## Films with (100) faces compared by minimum direct gap and ionisation energy

Listed below are 8 films with (100) faces, each with its minimum direct gap and ionisation energy, all calculated with HSE06@PBE as implemented in GPAW. The geometries were not optimised in this step, having previously been relaxed with PBEsol.

```
crystal        crystal structure             film  minimum direct gap (eV)  ionisation energy (eV)
NbGaO4(100)                I-4m2            5.7 Å                     3.93                    7.72
CsSrBr3(100)                Pnma            8.4 Å                     5.36                    7.40
InBAsP(100)               Pmn2_1            7.4 Å                     1.90                    5.55
Si2Ge3Sn(100)              I-4m2  8.1 Å, H-capped                     1.49                    4.70
AlGa2As3(100)               Imm2            6.0 Å                     1.37                    5.49
GaInN2(100)               Pmn2_1            8.4 Å                     1.85                    6.26
ZnSiN2(100)               Pna2_1            5.2 Å                     3.79                    6.53
In2TeS(100)               Pmn2_1            8.4 Å                     1.70                    5.70
```

The table shows a broad tendency for the ionisation energy to follow the minimum direct gap: where the minimum direct gap is larger, the ionisation energy is usually higher too. CsSrBr3(100) departs from this trend. Its minimum direct gap is larger than that of NbGaO4(100) (5.36 eV against 3.93 eV), yet its ionisation energy is lower (7.40 eV against 7.72 eV). Within this set, the highest ionisation energy belongs to NbGaO4(100) (7.72 eV), while the lowest ionisation energy is found for Si2Ge3Sn(100) (4.70 eV).